Data on crystals of space group Pnma: density of states near the Fermi level and formation energy

All density of states near the Fermi level and formation energy values for the 8 crystals of space group Pnma below were calculated in CP2K at the PBE level.

| crystal | DOS within 0.2 eV of the Fermi level (states/eV per atom) | formation energy (eV/atom) |
|---|---|---|
| PdSn | 0.249 | -0.44 |
| TiSi | 0.314 | -0.78 |
| IrSi | 0.416 | -0.62 |
| AlNi | 0.390 | -0.56 |
| YNi | 0.756 | -0.44 |
| TiSe | 0.584 | -1.12 |
| TiAl | 0.636 | -0.39 |
| PtGe | 0.260 | -0.45 |

Across these entries, the density of states near the Fermi level does not follow the formation energy in any recognizable way. The formation energy ranges from -1.12 eV/atom for TiSe up to -0.39 eV/atom for TiAl. A mean formation energy of -0.76 eV/atom is found for the 3 crystals that contain titanium, against -0.50 eV/atom for all other entries.